Using the unnamed code, we computed the net spin moment per atom and density of states near the Fermi level of 11 crystals that contain germanium at the r2SCAN level. The results are listed in the table. The mean atomic mass listed in the table is not a calculated quantity but follows directly from the chemical formula.

```
crystal,structure,net moment per atom (μB),mean atomic mass (u),DOS within 0.2 eV of the Fermi level (states/eV per atom)
NbNiGe2,P4/nmm,0.138,74.21,0.416
TaRu2Ge,P4/mmm,0.187,113.93,0.561
HfVGe2,P4/mmm,0.311,93.67,0.451
VZn2Ge,P4/mmm,0.417,63.58,0.448
FeGe2,I4/mcm,0.562,67.03,0.392
Fe2SiGe,P2_1,0.596,53.10,0.616
Co3Ge2,P-6m2,0.610,64.41,0.968
VCd2Ge,P4/mmm,0.652,87.10,0.560
Mn2SiGe,P2_1,1.062,52.65,0.355
Fe6Ge2B,P-62m,1.526,54.57,0.440
AlFe6Ge2,P-62m,1.699,56.37,0.457
```

Values of the net spin moment per atom span the interval between 0.138 μB, found for NbNiGe2, and 1.699 μB, found for AlFe6Ge2. The net spin moment per atom and the mean atomic mass are inversely correlated: where the net spin moment per atom is larger, the mean atomic mass is usually lower. This trend is not without exceptions. VCd2Ge has a larger net spin moment per atom than VZn2Ge (0.652 μB against 0.417 μB), yet its mean atomic mass is higher (87.10 u against 63.58 u). The mean net spin moment per atom is 1.096 μB among the 4 crystals that contain iron and 0.482 μB among the remaining ones.